### Calculated surface energy and mean nearest-neighbour distance of films with (10-10) faces

Listed below are the surface energy and mean nearest-neighbour distance of 13 films with (10-10) faces. The numbers come from calculations with MEAM as the method and LAMMPS 22 Jul 2025 as the code.

| crystal | crystal structure | film | surface energy (J/m²) | mean nearest-neighbour distance (Å) |
|---|---|---|---|---|
| AlN(10-10) | wurtzite | 16.3 Å | 1.613 | 1.8854 |
| Co(10-10) | hcp | 8.6 Å | 2.123 | 2.4562 |
| Ni(10-10) | hcp | 16.9 Å | 1.672 | 2.4659 |
| CoCu(10-10) | NiAs type | 6.5 Å | 1.561 | 2.4694 |
| Ni2Pd(10-10) | CdI2 type | 4.6 Å | 1.705 | 2.4695 |
| Cu5Pt(10-10) | P-3m1 | 9.0 Å | 1.396 | 2.5090 |
| NiPd(10-10) | R-3m | 5.4 Å | 1.598 | 2.5197 |
| CuPt(10-10) | R-3m | 4.7 Å | 1.745 | 2.5206 |
| NiPd5(10-10) | P-3m1 | 9.6 Å | 1.610 | 2.6308 |
| Pd(10-10) | P6_3/mmc | 9.5 Å | 1.466 | 2.6630 |
| Ir(10-10) | hcp | 9.4 Å | 2.863 | 2.7081 |
| Ti(10-10) | P6/mmm | 10.6 Å | 2.772 | 2.7212 |
| LiMg2(10-10) | R32 | 6.3 Å | 0.659 | 2.9065 |

Sorting by mean nearest-neighbour distance does not put the surface energy values into any recognisable order. In the mean nearest-neighbour distance column, the top value is found for LiMg2(10-10) and the bottom value for AlN(10-10), 2.9065 Å and 1.8854 Å respectively.